**Density of states near the Fermi level, formation energy and volume per atom for a set of crystals of two elements**

For each of 16 crystals of two elements, the table gives density of states near the Fermi level, formation energy and volume per atom. Values are results of rSCAN calculations carried out with GPAW 26.7.0.

| crystal | structure | DOS within 0.2 eV of the Fermi level (states/eV per atom) | formation energy (eV/atom) | volume per atom (Å³) |
|---|---|---|---|---|
| SnC | rock salt | 0.375 | 1.2329 | 13.292 |
| SiC | rock salt | 0.099 | 0.4975 | 8.168 |
| CoSi | P6_3/mmc | 0.831 | 0.2598 | 14.611 |
| GaP | WC type | 0.353 | 0.1148 | 17.430 |
| Li2La | P6/mmm | 0.974 | 0.0992 | 27.209 |
| AlW | WC type | 0.561 | 0.0023 | 15.417 |
| IrRu | WC type | 0.906 | −0.0222 | 13.836 |
| YMg3 | Fm-3m | 0.428 | −0.1020 | 24.416 |
| TaAl | WC type | 0.432 | −0.2247 | 17.058 |
| PdSn2 | fluorite | 0.367 | −0.3266 | 22.703 |
| RhSn2 | fluorite | 0.367 | −0.3890 | 21.384 |
| LaHg | CsCl type | 1.375 | −0.5612 | 29.913 |
| TiH2 | fluorite | 0.553 | −0.5700 | 7.097 |
| Mg2Pt | antifluorite | 0.277 | −0.6522 | 20.214 |
| NbP | WC type | 0.237 | −1.1298 | 15.935 |
| YSe | rock salt | 0.491 | −2.0282 | 23.787 |

Sorting the crystals by density of states near the Fermi level gives no systematic ordering of the volume per atom. At the upper end of the density of states near the Fermi level range is LaHg with 1.375 states/eV per atom. At the lower end is SiC with 0.099 states/eV per atom.